Below are the minimum optical phonon frequency and formation energy of 12 crystals that contain carbon. All values come from PET-MAD-S 1.6 calculations run in UPET.

| crystal | structure | min. optical phonon at Γ (cm⁻¹) | formation energy (eV/atom) |
|---|---|---|---|
| Ti2NbCN2 | Imm2 | 165.04 | -1.492 |
| Zr3Ta2CN4 | I4/mmm | 21.34 | -1.414 |
| Hf2Nb2C3N | R3m | 89.27 | -1.106 |
| Ta6CN2 | P312 | 101.11 | -0.952 |
| Zr2Ta3C5 | I4/mmm | 77.12 | -0.855 |
| TiVC2 | P4/mmm | 233.91 | -0.802 |
| Sc3CdC | Pm-3m | 142.36 | -0.632 |
| ZrSi8SnC10 | R3m | 26.96 | -0.093 |
| W2MoSi3C3 | I4mm | -208.10 | 0.351 |
| Ta4Ge3C | P-43m | -25.41 | 0.641 |
| TaVSnC | Pmm2 | -87.57 | 0.780 |
| MoC2 | P6_222 | -648.45 | 1.230 |

Ranked by minimum optical phonon frequency, TiVC2 stands at the top with 233.91 cm⁻¹ and MoC2 at the bottom with -648.45 cm⁻¹. As a rule, a higher formation energy goes along with a lower minimum optical phonon frequency in this table. The trend does not hold for Sc3CdC and Zr3Ta2CN4. Although Sc3CdC has the higher formation energy (-0.632 eV/atom against -1.414 eV/atom), its minimum optical phonon frequency is higher: 142.36 cm⁻¹ against 21.34 cm⁻¹.

In the phonon table, negative frequencies stand for imaginary ones. Where they appear, the structure is not stable in this form.